Calculations with PBEsol in Quantum ESPRESSO provided the formation energy, longitudinal speed of sound and elastic constant C11 of 9 crystals that contain selenium, which are listed in the table below. Unlike the other columns, the mean atomic mass is obtained from the formula rather than from the calculations.

| crystal | structure | formation energy (eV/atom) | mean atomic mass (u) | longitudinal speed of sound (km/s) | C11 (GPa) |
|---|---|---|---|---|---|
| ScRhSe | half-Heusler | −1.08 | 75.61 | 5.10 | 171.91 |
| MgAl2Se4 | spinel | −0.95 | 56.31 | 4.98 | 86.90 |
| LaSe | rock salt | −2.02 | 108.94 | 4.32 | 196.09 |
| GeSnSe2 | P4/mmm | −0.30 | 87.32 | 4.30 | 109.42 |
| Sr3GeSe4 | Pm-3m | −1.54 | 81.42 | 4.22 | 115.27 |
| Zn6Te3Se2S | P3m1 | −0.50 | 80.42 | 4.11 | 93.25 |
| Zn2CdHgSe4 | R3m | −0.49 | 94.96 | 3.65 | 84.43 |
| Hg4Se3S | P3m1 | −0.18 | 133.92 | 3.00 | 72.53 |
| Rb2Se | antifluorite | −1.06 | 83.30 | 2.74 | 26.74 |

A crystal with a higher longitudinal speed of sound usually also has a higher elastic constant C11, with some exceptions. The trend does not hold for MgAl2Se4 and Sr3GeSe4. Although the longitudinal speed of sound of MgAl2Se4 is higher, at 4.98 km/s compared with 4.22 km/s, its elastic constant C11 is lower: 86.90 GPa against 115.27 GPa. Of all entries, LaSe shows the highest elastic constant C11 and Rb2Se the lowest, with values of 196.09 GPa and 26.74 GPa.